**Calculated mean nearest-neighbour distance, bulk modulus and maximum zone-centre phonon frequency without LO shift of crystals that contain nickel**

The table lists 16 crystals that contain nickel together with their mean nearest-neighbour distance, bulk modulus and maximum zone-centre phonon frequency without LO shift. All values were calculated with SevenNet-0 in SevenNet 0.13.0.

```
crystal             mean nearest-neighbour distance (Å)  bulk modulus (GPa)  max. phonon at Γ, no LO shift (cm⁻¹)
Mn2Co3Ni3 (P4mm)                                 2.4939               106.2                                227.80
Ni2CuS4 (spinel)                                 2.2703               110.0                                450.05
Ti2FeNiO6 (R3)                                   1.9240               130.9                                600.92
Ni2AuPtSi4 (Pm)                                  2.3917               134.9                                377.05
Ni7PtSiGe7 (Cm)                                  2.3750               138.2                                312.23
Ni3Cu5 (P2/m)                                    2.5006               158.4                                256.64
CoNi2IrSi8 (Cm)                                  2.3208               159.5                                361.89
MnFeNi5Pt (Pmmm)                                 2.4906               159.8                                265.47
NiPtRu2Si4 (Pm)                                  2.4172               160.7                                356.55
MnFe2CoNi8 (C2/m)                                2.4824               174.4                                289.82
Al4Ni3Ru (P4/mmm)                                2.5279               178.7                                371.67
MnFeNiPt (P2/m)                                  2.5584               187.2                                265.34
VNiRu2Si2 (Pmc2_1)                               2.4434               195.1                                348.50
TiNi3 (Cu3Au type)                               2.5505               202.1                                254.03
FeNi6Pt (Cmmm)                                   2.4704               212.7                                260.04
NiW3 (Fm-3m)                                     2.6930               289.0                                147.24
```

A tendency appears when we sort by the mean nearest-neighbour distance. As the mean nearest-neighbour distance becomes larger, the maximum zone-centre phonon frequency without LO shift mostly becomes lower. An exception to the trend: Al4Ni3Ru has a larger mean nearest-neighbour distance than FeNi6Pt (2.5279 Å against 2.4704 Å), but a higher maximum zone-centre phonon frequency without LO shift (371.67 cm⁻¹ against 260.04 cm⁻¹). For NiW3 the mean nearest-neighbour distance is 2.6930 Å, the largest value in the table. For Ti2FeNiO6 it is 1.9240 Å, the smallest value.